Below are 14 crystals of space group Pmn2_1. The density, mean nearest-neighbour distance and formation energy in the table come from r2SCAN calculations run in VASP.

```
crystal,density (g/cm³),mean nearest-neighbour distance (Å),formation energy (eV/atom)
Mo2SiC,7.461,2.1816,-0.0971
In2PN,5.673,2.2669,-0.1047
TiVNiGe,6.986,2.4948,-0.3433
Cu3PS4,4.245,2.1512,-0.3896
NiRuSiGe,8.064,2.3625,-0.4430
TiMoSi2,5.756,2.5080,-0.5248
Cu2ZnSnS4,4.602,2.3159,-0.5754
HfIr2MoSi2,13.323,2.4902,-0.8824
Ti2NiIrSi2,8.078,2.4339,-0.9619
TiNbSe4,5.685,2.5308,-0.9881
NbBrN,4.549,2.1337,-1.0402
ZrTiPt2Si2,10.388,2.5215,-1.1461
CdSnO2,6.840,2.2516,-1.1487
TiNbS4,3.825,2.4028,-1.2368
```

Mo2SiC has the highest formation energy in the table at −0.0971 eV/atom, and TiNbS4 the lowest formation energy at −1.2368 eV/atom. I could not find a consistent link between the mean nearest-neighbour distance and the formation energy in these data. Compare TiVNiGe and HfIr2MoSi2: almost equal in mean nearest-neighbour distance (2.4948 Å vs. 2.4902 Å), yet the formation energy differs clearly (−0.3433 eV/atom vs. −0.8824 eV/atom).